The table lists the change in volume per atom and distance to the site's neighbours of 8 point defects in crystals that contain copper, calculated with GFN1-xTB in tblite.

```
crystal	crystal structure	defect	change in volume (%)	mean distance to neighbours (Å)
CuAgHgI4	P222	Sb-doped, cell of 28 atoms	1.427	2.9154
Cu5AgI6	Pm	16.7% Te	-3.002	2.5853
Cu2HgBr4	I-42m	Cd-doped, cell of 35 atoms	-0.885	2.5741
CuCl	zinc blende	Br-doped, cell of 32 atoms	0.936	2.5194
Ti2CuS4	spinel	Pt-doped, cell of 28 atoms	0.155	2.5189
CuBr2	C2/m	25% Al, −0.8% biaxial strain in the (001) plane	3.928	2.4761
CuI	wurtzite	Se-doped, cell of 36 atoms	-1.751	2.4133
CuAg3Cl4	P-43m	Zn-doped, cell of 32 atoms	0.470	2.2951
```

The largest distance to the site's neighbours in the table belongs to Sb-doped CuAgHgI4, the smallest distance to the site's neighbours to Zn-doped CuAg3Cl4. Knowing the change in volume per atom of a crystal here says little about its distance to the site's neighbours. Among the crystals, 3 contain iodine. Their distances to the site's neighbours average 2.6380 Å, those of the others 2.4767 Å.